**Exercise: formation energy, density and mean nearest-neighbour distance for crystals of three elements**

The formation energy, density and mean nearest-neighbour distance of 11 crystals of three elements were calculated with SevenNet-l3i5. The program was SevenNet. The results are in the table. The mean atomic mass was worked out from the formula. It is not a result of the calculations.

```
crystal    structure  mean atomic mass (u)  formation energy (eV/atom)  density (g/cm³)  mean nearest-neighbour distance (Å)
Co3Ni2Cu3       P2/m                  60.6                       0.058              9.0                               2.4757
CoNiPt2           Cm                 126.9                      -0.059             15.7                               2.5758
ZnGeAs2          R3m                  72.0                      -0.121              5.0                               2.4544
Ga3PN2        P6_3mc                  44.7                      -0.197              5.2                               2.0137
In5SbAs4          Cm                  99.6                      -0.205              5.3                               2.6992
Ga4InN5         Imm2                  46.4                      -0.365              6.1                               1.9882
ZrPd6Mo         Pmm2                 103.2                      -0.396             10.7                               2.7659
HfGeTe4       Cmc2_1                 126.9                      -0.480              6.6                               2.7654
TaWN2          P-3m1                  98.2                      -0.501             15.4                               2.1983
MgZn4Te5         R3m                  92.4                      -0.559              5.0                               2.6921
RuPbO4          Cmmm                  62.0                      -0.856              7.9                               2.0185
```

Of all the crystals, Co3Ni2Cu3 has the highest formation energy. It is 0.058 eV/atom. At the other end stands RuPbO4, with -0.856 eV/atom. Compare the mean atomic mass with the formation energy. No clear pattern appears.